## Crystals of three elements: Poisson's ratio, entropy at 298 K, minimum optical phonon frequency and Debye temperature

Below are calculated values of Poisson's ratio, entropy at 298 K, minimum optical phonon frequency and Debye temperature for 9 crystals of three elements. The calculations used PBEsol in Quantum ESPRESSO.

```
crystal                Poisson's ratio  entropy at 298 K (J/(K·mol of atoms))  min. optical phonon at Γ (cm⁻¹)  elastic Debye temperature (K)
BaAuSb (P6_3/mmc)                0.260                                     49                            46.42                            200
Mg2RuH6 (Fm-3m)                  0.217                                     12                           180.62                            649
Ba2SeS (P4/mmm)                  0.263                                     43                            56.39                            232
CaClF (P4/nmm)                   0.285                                     28                           139.88                            399
LiInSi (half-Heusler)            0.184                                     29                           250.85                            393
In2CdSe4 (I-4)                   0.278                                     42                            56.90                            183
CdSO4 (I-4)                      0.366                                     25                            69.08                            135
InBN2 (P-4m2)                    0.278                                     14                           243.73                            651
SrCd2As2 (P-3m1)                 0.262                                     42                            59.51                            251
```

Sorting by minimum optical phonon frequency roughly sorts by entropy at 298 K in the opposite direction. The match is not exact. Compare LiInSi with Mg2RuH6. The minimum optical phonon frequency of LiInSi is higher, at 250.85 cm⁻¹ versus 180.62 cm⁻¹. Its entropy at 298 K, at 29 J/(K·mol of atoms) versus 12 J/(K·mol of atoms), is higher all the same.